### Films that contain tellurium: band gap and mean nearest-neighbour distance

For 7 films that contain tellurium, the table gives the band gap and mean nearest-neighbour distance as calculated with PBEsol in VASP.

```
crystal           crystal structure    film  band gap (eV)  mean nearest-neighbour distance (Å)
Rh3Te2(100)                    Cmcm   7.4 Å          0.000                                 2.55
PtTe2(10-10)              CdI2 type   7.0 Å          0.000                                 2.63
Zn3Hg2Te5(100)                I-4m2   6.6 Å          0.972                                 2.65
PdTe2(001)                     Pa-3  13.1 Å          0.000                                 2.69
Cd2Hg3Te4Se(100)               Imm2   6.8 Å          0.974                                 2.72
Sb4Te5Se(010)                    Cm   8.5 Å          0.767                                 2.75
Sb2Te3(010)                    Immm   6.3 Å          0.000                                 2.85
```

We find the largest mean nearest-neighbour distance for Sb2Te3(010), at 2.85 Å, and the smallest mean nearest-neighbour distance for Rh3Te2(100), at 2.55 Å. We see no clear link between the band gap and the mean nearest-neighbour distance here.